# Point defects in crystals that contain platinum: maximum shift of a host atom and outward shift of the neighbours

The table below lists the maximum shift of a host atom and outward shift of the neighbours of 13 point defects in crystals that contain platinum, all calculated with EAM in LAMMPS.

| crystal | crystal structure | defect | max. shift of a host atom (Å) | mean outward shift of neighbours (Å) |
|---|---|---|---|---|
| CuPt2W | P4/mmm | Cu-on-Pt antisite, cell of 32 atoms | 0.04 | −0.03 |
| CoNiPt2 | Cmmm | Ni vacancy, cell of 31 atoms | 0.10 | −0.03 |
| Pt6WMo2 | C2/m | W-on-Mo antisite, cell of 27 atoms | 0.01 | 0.01 |
| PdPt2 | CdI2 type | Pd-on-Pt antisite, cell of 27 atoms | 0.01 | 0.01 |
| Fe6AuPt | P4/mmm | Fe vacancy (next to 8 Fe and 4 Pt), cell of 31 atoms | 0.05 | −0.02 |
| Fe3CoNiPt | P3m1 | Co-on-Fe antisite (next to 3 Co, 6 Fe, 3 Ni and 2 Pt), cell of 36 atoms | 0.01 | 0.00 |
| AgPt | R-3m | Pt-on-Ag antisite, cell of 32 atoms | 0.05 | −0.02 |
| NiCu9Pt2 | Cmmm | Cu vacancy (site 3 of 4), cell of 23 atoms | 0.10 | −0.05 |
| CoPt | P4/mmm | Co vacancy, cell of 31 atoms | 0.07 | −0.03 |
| Co2PdPt | Cmmm | Pd vacancy, cell of 31 atoms | 0.09 | −0.06 |
| NiCuPt | half-Heusler | Pt vacancy, cell of 23 atoms | 0.78 | −0.78 |
| Fe2Ni3Pt3 | Pmm2 | Pt-on-Fe antisite (site 2 of 2), cell of 32 atoms | 0.06 | 0.04 |
| CoNiPt | I4mm | Pt-on-Ni antisite, cell of 27 atoms | 0.05 | 0.03 |

Of all the crystals in the table, the Pt-on-Fe antisite in Fe2Ni3Pt3 has the largest outward shift of the neighbours, 0.04 Å, and the Pt vacancy in NiCuPt the smallest, −0.78 Å. As a broad tendency, the crystals with the larger outward shift of the neighbours are those with the smaller maximum shift of a host atom, but the tendency admits exceptions. The Pt-on-Fe antisite in Fe2Ni3Pt3 is an exception: its outward shift of the neighbours is larger than that of the Cu-on-Pt antisite in CuPt2W (0.04 Å against −0.03 Å), yet its maximum shift of a host atom is larger, 0.06 Å against 0.04 Å. Another departure concerns the Pt-on-Ni antisite in CoNiPt and the Co-on-Fe antisite in Fe3CoNiPt. Although the Pt-on-Ni antisite in CoNiPt has the larger outward shift of the neighbours of the two, 0.03 Å as opposed to 0.00 Å, it shows the larger maximum shift of a host atom: 0.05 Å against 0.01 Å for the Co-on-Fe antisite in Fe3CoNiPt. Among the 3 crystals that contain copper, the mean outward shift of the neighbours is −0.29 Å. The remaining crystals have a mean of −0.01 Å.